This section records the Fermi velocity, degree of spin polarisation near the Fermi level and net spin moment per atom calculated for 7 crystals of space group R3m. All values came from LDA calculations carried out in FLEUR MaX-R8.1. Prior to these calculations, PBEsol had been used to relax the crystal structures.

| crystal | mean Fermi velocity (×10⁵ m/s) | degree of spin polarisation (%) | net moment per atom (μB) |
|---|---|---|---|
| TiCrCN | 2.1 | 36.27 | 0.134 |
| CdCoTe2 | 3.2 | 17.97 | 0.331 |
| CdCoS2 | 3.1 | 1.67 | 0.384 |
| CdCoSe2 | 2.7 | 21.96 | 0.430 |
| HfCrCN | 2.4 | 49.70 | 0.463 |
| MnHgSeS | 2.7 | 20.33 | 0.613 |
| CrAgTe2 | 2.6 | 62.88 | 0.752 |

The Fermi velocity and the degree of spin polarisation near the Fermi level generally moved in opposite directions: a higher Fermi velocity mostly went with a lower degree of spin polarisation near the Fermi level. Compared with TiCrCN, CrAgTe2 had a higher Fermi velocity, 2.6 ×10⁵ m/s against 2.1 ×10⁵ m/s, and yet a higher degree of spin polarisation near the Fermi level, 62.88 % against 36.27 %, contrary to the tendency.